# Computed maximum atomic spin moments across crystals of space group P4/nmm

We ran rSCAN calculations in VASP for 6 crystals of space group P4/nmm, and the table shows the resulting maximum atomic spin moments. Structure relaxation was done in an earlier step, using PBE. Unlike the other columns, the mean atomic mass is worked out from the formula alone.

```
crystal   max. spin moment of an atom (μB)  mean atomic mass (u)
LiTiPbH6                             0.770                    30
CrSbN                                0.605                    63
PrClO                                1.858                    64
LaCrSbO                              3.779                    82
LaMnSbO                              4.005                    83
BaMnSbF                              4.089                    83
```

The largest maximum atomic spin moment in this set belongs to BaMnSbF (4.089 μB). The smallest belongs to CrSbN (0.605 μB). On the whole, mean atomic mass and maximum atomic spin moment rise together here: a higher mean atomic mass usually comes with a larger maximum atomic spin moment. One exception is CrSbN. Its mean atomic mass is higher than that of LiTiPbH6 (63 u against 30 u), yet its maximum atomic spin moment is smaller (0.605 μB against 0.770 μB). Grouping the rows helps here: the crystals that contain oxygen, 3 in all, have a mean maximum atomic spin moment of 3.214 μB, and the others have a mean of 1.821 μB.

The calculations do not tell us which of these crystals can be made, and a few of them have only been studied on paper.